Table of electron affinity, band gap and mean nearest-neighbour distance for films with (11-20) faces

For each of 9 films with (11-20) faces, the following table gives the electron affinity, band gap and mean nearest-neighbour distance as calculated with PBEsol in GPAW 26.7.0.

```
crystal,crystal structure,film,electron affinity (eV),band gap (eV),mean nearest-neighbour distance (Å)
Si3C(11-20),P3m1,6.8 Å,4.6,0.1,1.976
CdHgSeS(11-20),–,"8 Å, Se at the surface",4.4,1.3,2.526
BiP(11-20),R3m,10.2 Å,4.3,0.3,2.631
NaBiTe2(11-20),R3m,7.9 Å,4.0,1.0,2.877
Al2SbAs(11-20),P3m1,8.4 Å,3.9,1.3,2.491
Mg2AsI(11-20),R3m,8.8 Å,3.8,1.3,2.590
AgBiS2(11-20),R-3m,8.3 Å,3.5,1.7,2.391
CdPbTeSe(11-20),R3m,6.4 Å,3.4,1.6,2.734
LuF3(11-20),P-3m1,5.8 Å,1.7,5.8,2.140
```

Moving to entries with a larger band gap, one usually finds that the electron affinity is smaller. Compared with NaBiTe2(11-20), CdHgSeS(11-20) has a larger band gap (1.3 eV vs. 1.0 eV) and still a larger electron affinity (4.4 eV vs. 4.0 eV), contrary to the trend. Among these crystals, LuF3(11-20) has the largest band gap, 5.8 eV, and Si3C(11-20) the smallest band gap, 0.1 eV.